# Crystals that contain iron: net spin moments per atom

This table holds calculated values of the net spin moments per atom for 8 crystals that contain iron. The calculations were done in SIESTA at the vdW-DF-C09 level. Before these calculations, the structures were relaxed with a different method, PBEsol. The mean atomic mass follows from the formula and does not depend on the calculations.

```
crystal,net moment per atom (μB),mean atomic mass (u)
FeCo (CsCl type),2.2,57.4
FePt3 (Cu3Au type),1.1,160.3
ZnFe5O8 (F-43m),1.0,33.8
BiFeO3 (R3m),0.6,62.6
LuFe6Si3Ge3 (P-6m2),0.5,62.5
La2AlFeO6 (C2/m),0.5,45.7
FeP (Pnma),0.0,43.4
KFeSe2 (C2/c),0.0,63.2
```

Knowing the mean atomic mass of a crystal here tells us little about its net spin moment per atom.